Calculated electron affinity, ionisation energy and band gap of single layers

The table holds calculated electron affinity, ionisation energy and band gap of 8 single layers. Method: PBE. Program: GPAW. The structures used here come from a relaxation with PBEsol. That step came first.

```
crystal    electron affinity (eV)  ionisation energy (eV)  band gap (eV)
MgHgBr4                       4.6                   6.871           2.30
Hf3Se2S4                      5.0                   5.839           0.81
InSe                          4.0                   5.754           1.72
CdBiSe2Cl                     4.9                   5.657           0.80
GeSn3O4                       2.8                   5.274           2.44
MgTiO3                        1.6                   5.158           3.56
GeBi2Te4                      4.1                   5.118           0.99
BePTe3                        4.4                   4.805           0.36
```

A larger band gap mostly goes with a smaller electron affinity. MgHgBr4 does not follow this. Its band gap is larger than that of GeBi2Te4, 2.30 eV against 0.99 eV. Yet its electron affinity is larger: 4.6 eV against 4.1 eV.

A further exception follows. Hf3Se2S4 has a larger band gap than BePTe3 (0.81 eV against 0.36 eV). Its electron affinity is larger (5.0 eV against 4.4 eV). MgTiO3 has the largest band gap in the table, 3.56 eV. The smallest band gap belongs to BePTe3, with 0.36 eV.